Crystals of the Cu3Au type: calculated mean nearest-neighbour distance, linear thermal expansion coefficient at 300 K and entropy at 298 K

Each of the 11 crystals of the Cu3Au type in the table was calculated with PBEsol in VASP, and the columns give the resulting mean nearest-neighbour distance, linear thermal expansion coefficient at 300 K and entropy at 298 K.

| crystal | mean nearest-neighbour distance (Å) | linear thermal expansion at 300 K (×10⁻⁶/K) | entropy at 298 K (J/(K·mol of atoms)) |
|---|---|---|---|
| Li3Cu | 2.75 | 35.05 | 27.66 |
| SnPb3 | 3.46 | 23.40 | 61.06 |
| ScIn3 | 3.15 | 19.03 | 42.52 |
| CdAu3 | 2.92 | 17.59 | 48.86 |
| LaIn3 | 3.33 | 16.83 | 46.78 |
| Ag3Ir | 2.82 | 12.48 | 39.65 |
| Pt3Sn | 2.83 | 11.56 | 43.48 |
| Cu3Pt | 2.59 | 11.29 | 33.80 |
| AgRh3 | 2.72 | 10.25 | 35.28 |
| CuPt3 | 2.72 | 8.89 | 37.61 |
| HfRh3 | 2.75 | 7.97 | 34.00 |

In this table, entropy at 298 K and mean nearest-neighbour distance tend to rise together. AgRh3 has a higher entropy at 298 K than Li3Cu (35.28 J/(K·mol of atoms) against 27.66 J/(K·mol of atoms)), yet its mean nearest-neighbour distance is smaller: 2.72 Å against 2.75 Å. The largest mean nearest-neighbour distance in the table belongs to SnPb3 (3.46 Å), the smallest to Cu3Pt (2.59 Å).